**Comparing elastic constant C44, bulk modulus, elastic constant C11 and shear modulus across crystals of three elements**

The table below lists the elastic constant C44, bulk modulus, elastic constant C11 and shear modulus of 12 crystals of three elements, and every value in it was calculated with GFN1-xTB in tblite 0.8.0.

| crystal | C44 (GPa) | bulk modulus (GPa) | C11 (GPa) | shear modulus (GPa) |
|---|---|---|---|---|
| B2PN (I-42d) | 242.8 | 243.2 | 462.4 | 205 |
| ZrSi5C6 (P31m) | 71.7 | 185.8 | 310.6 | 87 |
| Co3PdSi4 (R3) | 59.5 | 162.9 | 243.1 | 55 |
| Si2GeSn (P31m) | 24.9 | 77.1 | 125.7 | 32 |
| Ga3AsP2 (I-4m2) | 44.4 | 65.2 | 118.2 | 35 |
| AlIn2P3 (I-4m2) | 35.7 | 70.1 | 113.2 | 27 |
| Ga7As5P2 (R3m) | 28.8 | 59.6 | 107.9 | 32 |
| Zr2CuSe4 (spinel) | 25.4 | 70.1 | 94.3 | 22 |
| Cu5Cl4F (I4/mmm) | 1.9 | 70.9 | 90.5 | 8 |
| In5SbP4 (I-4) | 26.7 | 63.2 | 85.5 | 20 |
| LiTi2Se4 (spinel) | 28.4 | 51.1 | 74.5 | 23 |
| In3TlAs4 (P3m1) | 12.2 | 49.1 | 71.9 | 16 |

Reading down the column, we find that the bulk modulus is highest for B2PN, at 243.2 GPa, and lowest for In3TlAs4, at 49.1 GPa. As a rule of thumb for this table, a higher bulk modulus mostly comes with a higher elastic constant C11, even if not every pair of crystals follows it. Not every pair follows the trend, however. Cu5Cl4F has a higher bulk modulus than Ga3AsP2, with 70.9 GPa compared with 65.2 GPa, but its elastic constant C11 of 90.5 GPa is lower than the 118.2 GPa of Ga3AsP2. The mean bulk modulus is 141.9 GPa for the 3 crystals that contain silicon and 82.5 GPa for the crystals that remain.